The formation energy and Debye temperature of 9 crystals of space group P-3m1 that contain nitrogen were calculated with PBE in VASP 6.6.1 and are gathered in the table that follows.

| crystal | formation energy (eV/atom) | elastic Debye temperature (K) |
|---|---|---|
| Ti2MoN3 | -1.21 | 728.75 |
| Sc2InN3 | -1.16 | 647.76 |
| YScInN3 | -1.08 | 584.74 |
| Y2InN3 | -1.06 | 497.91 |
| HfMoN2 | -0.85 | 607.26 |
| ScAlInN3 | -0.84 | 688.54 |
| MgZn2N2 | -0.17 | 474.81 |
| Zn2PbN2 | 0.37 | 330.81 |
| MgHg2N2 | 0.64 | 241.68 |

There is a broad tendency for the Debye temperature to move opposite to the formation energy, so that a higher formation energy mostly comes with a lower Debye temperature. Not every pair follows it, however. For ScAlInN3 the formation energy is -0.84 eV/atom and for YScInN3 it is -1.08 eV/atom, so ScAlInN3 has the higher formation energy, but its Debye temperature of 688.54 K is higher than the 584.74 K found for YScInN3. A mean formation energy of -1.03 eV/atom is found for the 4 crystals that contain indium, compared with -0.24 eV/atom for all other entries. The highest formation energy in the set belongs to MgHg2N2 (0.64 eV/atom), and the lowest belongs to Ti2MoN3 (-1.21 eV/atom).